## Table of films that contain oxygen with surface energy, mean nearest-neighbour distance, electron affinity and ionisation energy

We tabulate the surface energy, mean nearest-neighbour distance, electron affinity and ionisation energy for 9 films that contain oxygen. Every entry was calculated. The method is PBEsol, and the program is the unnamed code.

```
crystal,crystal structure,film,surface energy (J/m²),mean nearest-neighbour distance (Å),electron affinity (eV),ionisation energy (eV)
TiWO5(100),Pmn2_1,9.4 Å,0.776,1.79,5.53,6.52
IrO2(110),I4_1/amd,5.5 Å,1.675,1.88,5.57,5.64
AlIn2Cu3O6(100),C2/m,15.2 Å,1.239,1.88,4.56,5.01
In2Ag3BiO6(010),C2/m,10.2 Å,0.814,2.08,3.57,5.15
Li2ScInO4(100),I-4m2,10.6 Å,0.866,2.10,2.71,5.33
LaScO3(001),Pnma,11.3 Å,1.219,2.11,1.95,5.58
ZrSeO(001),P2_13,5.8 Å,1.068,2.15,3.45,5.27
La2O3(11-20),P-3m1,9.8 Å,1.098,2.32,1.17,3.91
ThSeO(100),P4/nmm,4.0 Å,0.653,2.51,3.29,6.04
```

The mean nearest-neighbour distance mostly falls as the electron affinity grows. A few crystals may break this pattern. An exception: ZrSeO(001) has an electron affinity of 3.45 eV, above the 2.71 eV of Li2ScInO4(100). Its mean nearest-neighbour distance, 2.15 Å, is larger than the 2.10 Å of Li2ScInO4(100). The largest mean nearest-neighbour distance belongs to ThSeO(100), with 2.51 Å. The smallest belongs to TiWO5(100), with 1.79 Å.